Using SCAN in VASP 6.6.1, we calculated the lattice parameter a and density of 10 crystals of space group P3m1 that contain silicon, and the results are listed below.

| crystal | a (Å) | density (g/cm³) |
|---|---|---|
| ZrWSi | 3.3458 | 9.359 |
| HfSiC2 | 3.3477 | 7.391 |
| NbVSi | 3.2613 | 6.005 |
| Si2Pb | 4.1709 | 5.664 |
| SiSn7 | 4.5327 | 5.383 |
| SiSn3 | 4.4223 | 5.140 |
| ZrSiC2 | 3.3740 | 4.470 |
| BaAlSiH | 4.3153 | 3.777 |
| TiSiC2 | 3.2338 | 3.568 |
| Si5C | 3.5931 | 2.530 |

No clear pattern connects density with lattice parameter a across the table.